# Data memo: gap between filled and empty levels and maximum atomic spin moment of vanadium-doped crystals that contain oxygen

The table lists the gap between filled and empty levels and maximum atomic spin moment of 7 vanadium-doped crystals that contain oxygen, calculated with r2SCAN in VASP 6.6.1. Structures: relaxed in advance with PBE, not with the method used for these values.

<table>
<tr><th>crystal</th><th>crystal structure</th><th>defect</th><th>gap between filled and empty levels (eV)</th><th>max. spin moment of an atom (μB)</th></tr>
<tr><td>BaSnO3</td><td>cubic perovskite</td><td>V-doped, cell of 40 atoms</td><td>0.0</td><td>0.99</td></tr>
<tr><td>Na2WO4</td><td>spinel</td><td>V-doped, cell of 28 atoms</td><td>0.2</td><td>0.24</td></tr>
<tr><td>HfSnO4</td><td>I4_1/amd</td><td>V-doped, cell of 24 atoms</td><td>0.7</td><td>1.02</td></tr>
<tr><td>Li6Hf2O7</td><td>C2/c</td><td>V-doped, cell of 30 atoms</td><td>0.8</td><td>0.97</td></tr>
<tr><td>TiSiO4</td><td>Pnc2</td><td>V-doped, cell of 24 atoms</td><td>0.9</td><td>0.99</td></tr>
<tr><td>HfGeO4</td><td>I4_1/a</td><td>V-doped, cell of 24 atoms</td><td>1.0</td><td>1.07</td></tr>
<tr><td>Li2Si2O5</td><td>Ccc2</td><td>V-doped, cell of 36 atoms</td><td>1.1</td><td>0.95</td></tr>
</table>

The maximum atomic spin moment is largest for V-doped HfGeO4, at 1.07 μB, and smallest for V-doped Na2WO4, at 0.24 μB. The gap between filled and empty levels does not follow the maximum atomic spin moment in any clear way here.